**Calculated maximum gap near the Fermi level and substitution energy for point defects in crystals that contain tellurium**

We calculated the maximum gap near the Fermi level and substitution energy of 13 point defects in crystals that contain tellurium. The method was rev-vdW-DF2. The program was VASP. The results are collected in the table below.

```json
[
  {"crystal": "CrSiTe3", "crystal structure": "R-3", "defect": "Sb-doped, cell of 30 atoms", "max. gap near the Fermi level (eV)": 0.250, "substitution energy (eV)": 0.46},
  {"crystal": "Sb2Te3", "crystal structure": "R-3m", "defect": "Cd-doped, cell of 35 atoms", "max. gap near the Fermi level (eV)": 0.284, "substitution energy (eV)": -0.18},
  {"crystal": "Ge2As2Te5", "crystal structure": "P-3m1", "defect": "Al-doped, cell of 36 atoms", "max. gap near the Fermi level (eV)": 0.302, "substitution energy (eV)": -0.35},
  {"crystal": "WMoTe3Se", "crystal structure": "P-3m1", "defect": "Bi-doped, cell of 36 atoms", "max. gap near the Fermi level (eV)": 0.385, "substitution energy (eV)": 1.44},
  {"crystal": "W3MoTe2Se6", "crystal structure": "Pmm2", "defect": "I-doped, cell of 24 atoms", "max. gap near the Fermi level (eV)": 0.624, "substitution energy (eV)": 0.74},
  {"crystal": "WMoTe2Se2", "crystal structure": "P3m1", "defect": "Ta-doped, cell of 24 atoms", "max. gap near the Fermi level (eV)": 0.495, "substitution energy (eV)": -0.73},
  {"crystal": "GeSb2Te4", "crystal structure": "R3m", "defect": "B-doped, cell of 28 atoms", "max. gap near the Fermi level (eV)": 0.412, "substitution energy (eV)": 2.30},
  {"crystal": "Mo2TeSe3", "crystal structure": "P-6m2", "defect": "Cl-doped, cell of 36 atoms", "max. gap near the Fermi level (eV)": 0.450, "substitution energy (eV)": -0.38},
  {"crystal": "GeBi2Te4", "crystal structure": "R3m", "defect": "Sb-doped, cell of 28 atoms", "max. gap near the Fermi level (eV)": 0.303, "substitution energy (eV)": 0.23},
  {"crystal": "WMoTe4", "crystal structure": "P-6m2", "defect": "Ta-doped, −1.6% biaxial strain in the (0001) plane, cell of 24 atoms", "max. gap near the Fermi level (eV)": 0.344, "substitution energy (eV)": -0.60},
  {"crystal": "ScGe2SbTe5", "crystal structure": "P3m1", "defect": "Zr-doped, cell of 36 atoms", "max. gap near the Fermi level (eV)": 0.341, "substitution energy (eV)": 1.13},
  {"crystal": "GeBi2Sb2Te7", "crystal structure": "P-3m1", "defect": "P-doped, cell of 36 atoms", "max. gap near the Fermi level (eV)": 0.378, "substitution energy (eV)": 0.95},
  {"crystal": "WTe2", "crystal structure": "P6_3/mmc", "defect": "Sb-doped, cell of 24 atoms", "max. gap near the Fermi level (eV)": 0.532, "substitution energy (eV)": 1.17}
]
```

Let us start with the substitution energy. B-doped GeSb2Te4 has the highest substitution energy in the table, at 2.30 eV. Ta-doped WMoTe2Se2 has the lowest, at -0.73 eV. We looked for a connection between the maximum gap near the Fermi level and the substitution energy. In this table, none is clearly visible. Look at Ta-doped WMoTe4 and Zr-doped ScGe2SbTe5. They nearly share the same maximum gap near the Fermi level: 0.344 eV against 0.341 eV. But the substitution energy of Ta-doped WMoTe4 is -0.60 eV, while that of Zr-doped ScGe2SbTe5 is 1.13 eV. We treat only neutral defects. The defect energies are given for exchange of atoms with the pure elements.